## Calculated maximum gap near the Fermi level, distance to the site's neighbours and change in volume per atom of point defects in crystals that contain sulfur

The following table collects maximum gap near the Fermi level, distance to the site's neighbours and change in volume per atom for 6 point defects in crystals that contain sulfur. These are calculated values, obtained with r2SCAN+rVV10 using the unnamed code.

```
crystal     crystal structure                      defect  max. gap near the Fermi level (eV)  mean distance to neighbours (Å)  change in volume (%)
SnS2                   P6_3mc  Si-doped, cell of 24 atoms                                 1.4                            2.379                 −2.39
CdCuAgSiS4                I-4  Au-doped, cell of 32 atoms                                 1.2                            2.495                 −0.75
Ge8Se7S                    Pm  Br-doped, cell of 32 atoms                                 1.0                            2.901                 −0.75
InAgS2                  I-42d  Zn-doped, cell of 32 atoms                                 0.9                            2.322                 −2.01
GeSnS3                 P2_1/c  Br-doped, cell of 40 atoms                                 0.6                            2.668                  1.56
Bi2Te2S                  R-3m  Se-doped, cell of 35 atoms                                 0.6                            2.856                 −0.73
```

There is a tendency in the table for the maximum gap near the Fermi level to be smaller where the change in volume per atom is larger. The tendency is not without exceptions. Compare Au-doped CdCuAgSiS4 with Zn-doped InAgS2: the change in volume per atom of Au-doped CdCuAgSiS4, −0.75 %, is larger than the −2.01 % of Zn-doped InAgS2, and yet the maximum gap near the Fermi level of Au-doped CdCuAgSiS4, 1.2 eV, is larger than that of Zn-doped InAgS2, 0.9 eV. The change in volume per atom ranges from −2.39 % for Si-doped SnS2 to 1.56 % for Br-doped GeSnS3.